**Data for crystals of space group P-42m that contain selenium: formation energy, lattice parameter a and density**

For each of 7 crystals of space group P-42m that contain selenium, the table gives the formation energy, lattice parameter a and density as calculated with PET-OMat-S in UPET.

| crystal | formation energy (eV/atom) | a (Å) | density (g/cm³) |
|---|---|---|---|
| NaLi2HfCuSe4 | -1.0651 | 6.39 | 4.1 |
| Cu2AuAsSe4 | -0.0713 | 5.77 | 6.3 |
| Ga2FeSe4 | -0.4402 | 5.52 | 4.9 |
| MgZn2CdSe4 | -0.8117 | 5.90 | 4.7 |
| NaLi2CuMoSe4 | -0.6624 | 6.30 | 3.8 |
| NaLi2ZrCuSe4 | -1.0668 | 6.40 | 3.5 |
| NaLi2TiCuSe4 | -1.0423 | 6.28 | 3.4 |

Of the crystals listed, NaLi2ZrCuSe4 has the largest lattice parameter a (6.40 Å) and Ga2FeSe4 the smallest (5.52 Å). The table shows a broad inverse relation between formation energy and lattice parameter a: a higher formation energy usually accompanies a smaller lattice parameter a. An exception is Cu2AuAsSe4: its formation energy is higher than that of Ga2FeSe4 (-0.0713 eV/atom against -0.4402 eV/atom), yet its lattice parameter a is larger (5.77 Å against 5.52 Å). Averaged over the 4 crystals that contain sodium, the lattice parameter a is 6.34 Å. The average over the others is 5.73 Å. Values of lattice parameter a along a group: NaLi2TiCuSe4 6.28 Å, NaLi2ZrCuSe4 6.40 Å, NaLi2HfCuSe4 6.39 Å. The steps down the group do not all change the lattice parameter a in the same direction. These results do not establish that every crystal listed can be made. Some of the crystals exist only on paper.